Survey of maximum atomic spin moment and density of states near the Fermi level in films that contain titanium

For this screening we calculated the maximum atomic spin moment and density of states near the Fermi level of 16 films that contain titanium using PBE as implemented in CP2K 2026.2, and the results are collected in the table. Structural relaxation was done in a separate step with PBEsol, ahead of these calculations.

| crystal | crystal structure | film | max. spin moment of an atom (μB) | DOS within 0.2 eV of the Fermi level (states/eV per atom) |
|---|---|---|---|---|
| Ti3SO5(110) | – | 10 Å, S at the surface | 0.3 | 0.2 |
| TiCrN2(110) | P4/mmm | 4.2 Å | 2.3 | 0.4 |
| TiAlCuIr(110) | – | 8 Å, Ti at the surface | 0.1 | 0.6 |
| Ti4Co5Si6(110) | – | 9 Å, Ti at the surface | 0.0 | 0.6 |
| TiOF(0001) | R-3m | 5.8 Å | 1.1 | 0.7 |
| HfTiN2(11-20) | P-6m2 | 8.9 Å | 0.0 | 0.7 |
| TiCo(110) | CsCl type | 16.6 Å | 1.0 | 0.8 |
| TiRuO4(100) | Cmmm | 9.7 Å | 0.0 | 0.9 |
| TiAlCo(001) | – | 8 Å, Ti at the surface | 1.2 | 0.9 |
| TiFeRh2(110) | – | 8 Å, Ti at the surface | 3.2 | 1.0 |
| TiCrSb2(11-20) | P-3m1 | 4.0 Å | 3.5 | 1.1 |
| Ti3Sn(110) | Fm-3m | 4.6 Å | 0.6 | 1.3 |
| Ti2ZnAg(110) | P4/mmm | 6.0 Å | 0.3 | 1.3 |
| Zr3Ti2(0001) | – | 13 Å, Ti at the surface | 1.0 | 1.3 |
| Ti5Al3Rh2(110) | – | 10 Å, Rh at the surface | 0.0 | 1.5 |
| Ti4V2Ni3(111) | – | 10 Å, V at the surface | 0.0 | 2.0 |

In this table, the maximum atomic spin moment and the density of states near the Fermi level show no clear relation to each other.